Table of density and volume per atom for crystals that contain molybdenum

The table lists the density and volume per atom of 14 crystals that contain molybdenum, calculated with rev-vdW-DF2 in VASP.

\begin{tabular}{lrrr}
\hline
crystal & structure & density (g/cm³) & volume per atom (Å³) \\
\hline
WMoO6 & Amm2 & 6.1 & 12.7 \\
MoS2 & P6\_3mc & 5.1 & 17.4 \\
NbReMo2S8 & Pmm2 & 5.7 & 17.8 \\
TaW2MoS8 & Pmm2 & 6.9 & 18.2 \\
ReMoSeS3 & P3m1 & 6.8 & 18.5 \\
WMo3Se3S5 & Pm & 6.3 & 19.0 \\
VMoCl4 & P2/m & 4.2 & 19.1 \\
Mo4Se7S & R3m & 6.6 & 20.2 \\
TaMo3Se8 & P-6m2 & 7.3 & 20.9 \\
W3MoTe3S5 & Pm & 7.8 & 21.1 \\
WMoS6 & Amm2 & 4.6 & 21.2 \\
Nb3MoTe2Se6 & Pm & 6.7 & 22.9 \\
AgMoP2Se6 & C2 & 5.2 & 23.8 \\
Zr2Mo2Te5Se3 & P3m1 & 6.8 & 25.6 \\
\hline
\end{tabular}

The highest density belongs to W3MoTe3S5, the lowest to VMoCl4. Across these entries, volume per atom and density vary without a clear connection. Dividing the mean atomic mass (u) by the volume per atom (Å³) and multiplying by 1.6605 yields the density in g/cm³. The density of TaMo3Se8 is 7.3 g/cm³, that of WMoS6 4.6 g/cm³, although their volume per atom is nearly the same (20.9 Å³ against 21.2 Å³).

The calculations say nothing about whether all of these crystals can be made. Some have been described only on paper.